For 11 films with (001) faces, the density of states near the Fermi level, mean nearest-neighbour distance and maximum atomic spin moment were computed with VASP using PBEsol. The values are collected in the table below.

<table>
<tr><th>crystal</th><th>crystal structure</th><th>film</th><th>DOS within 0.2 eV of the Fermi level (states/eV per atom)</th><th>mean nearest-neighbour distance (Å)</th><th>max. spin moment of an atom (μB)</th></tr>
<tr><td>GdZr2P3(001)</td><td>–</td><td>8 Å, Zr at the surface</td><td>0.4</td><td>2.6427</td><td>6.8</td></tr>
<tr><td>MnAu2(001)</td><td>I4/mmm</td><td>8.6 Å</td><td>0.6</td><td>2.7388</td><td>4.0</td></tr>
<tr><td>MnS2(001)</td><td>Pa-3</td><td>10.9 Å</td><td>0.8</td><td>2.2242</td><td>2.8</td></tr>
<tr><td>FeCo3(001)</td><td>C2/c</td><td>6.1 Å</td><td>1.0</td><td>2.4228</td><td>2.7</td></tr>
<tr><td>CrO2(001)</td><td>–</td><td>7 Å, O at the surface</td><td>0.2</td><td>1.7759</td><td>2.6</td></tr>
<tr><td>Fe2As(001)</td><td>P4/nmm</td><td>5.8 Å</td><td>0.7</td><td>2.4536</td><td>2.4</td></tr>
<tr><td>Co(001)</td><td>fcc</td><td>6.9 Å</td><td>1.2</td><td>2.3962</td><td>1.8</td></tr>
<tr><td>FeMoSi2(001)</td><td>P2_1</td><td>9.4 Å</td><td>0.9</td><td>2.3542</td><td>1.4</td></tr>
<tr><td>NiPd(001)</td><td>C2/m</td><td>8.6 Å</td><td>1.5</td><td>2.4941</td><td>0.8</td></tr>
<tr><td>Ni2Pd(001)</td><td>C2/c</td><td>4.2 Å</td><td>1.9</td><td>2.4575</td><td>0.8</td></tr>
<tr><td>Ni(001)</td><td>fcc</td><td>13.9 Å</td><td>1.7</td><td>2.4262</td><td>0.7</td></tr>
</table>

Of the crystals listed, GdZr2P3(001) has the largest maximum atomic spin moment, at 6.8 μB, and Ni(001) the smallest, at 0.7 μB. The table shows a general tendency for the maximum atomic spin moment to decrease with increasing density of states near the Fermi level, even if individual crystals depart from it. A comparison of MnAu2(001) with CrO2(001) runs the other way. With 0.6 states/eV per atom against 0.2 states/eV per atom, the density of states near the Fermi level of MnAu2(001) is higher, while its maximum atomic spin moment, 4.0 μB against 2.6 μB, is larger. Averaged over the 3 crystals that contain nickel, the maximum atomic spin moment is 0.8 μB, whereas the others average 3.1 μB.